## Change in volume per atom, substitution energy and distance to the site's neighbours of point defects in crystals that contain phosphorus

Calculations with PBEsol in VASP provided the change in volume per atom, substitution energy and distance to the site's neighbours of the 11 point defects in crystals that contain phosphorus in the table.

| crystal | crystal structure | defect | change in volume (%) | substitution energy (eV) | mean distance to neighbours (Å) |
|---|---|---|---|---|---|
| GaAlP2 | P3m1 | Zn-doped, cell of 36 atoms | -0.37 | 1.40 | 2.34 |
| SnP | rock salt | Ge-doped, cell of 32 atoms | 0.51 | 0.42 | 2.79 |
| YZnCuP2 | P3m1 | Hf-doped, cell of 30 atoms | -1.59 | 1.60 | 2.98 |
| BaMg2P2 | P-3m1 | Ag-doped, cell of 30 atoms | -0.61 | 1.88 | 2.64 |
| AlGa5PN5 | R3 | Sn-doped, cell of 24 atoms | 3.19 | 2.70 | 2.22 |
| Al2AsP | P3m1 | Sn-doped, cell of 36 atoms | 1.25 | 1.73 | 2.60 |
| GaInP2 | Pm | C-doped, cell of 24 atoms | -3.87 | 2.79 | 2.11 |
| SrZn2P2 | P-3m1 | Si-doped, cell of 30 atoms | 0.52 | 1.83 | 2.45 |
| In2AsP | P3m1 | Zn-doped, cell of 36 atoms | -1.54 | 0.51 | 2.42 |
| Al4SbAs2P | Pm | Ge-doped, cell of 32 atoms | -1.53 | 0.62 | 2.46 |
| Ga6AsP5 | P3m1 | Ge-doped, cell of 36 atoms | 0.67 | 1.50 | 2.40 |

Sn-doped AlGa5PN5 has the largest change in volume per atom of all entries, 3.19 %, while C-doped GaInP2 has the smallest change in volume per atom, -3.87 %. Sorting the crystals by distance to the site's neighbours does not produce any clear ordering in change in volume per atom. Only neutral defects are considered, with the pure elements as reservoirs for the exchanged atoms.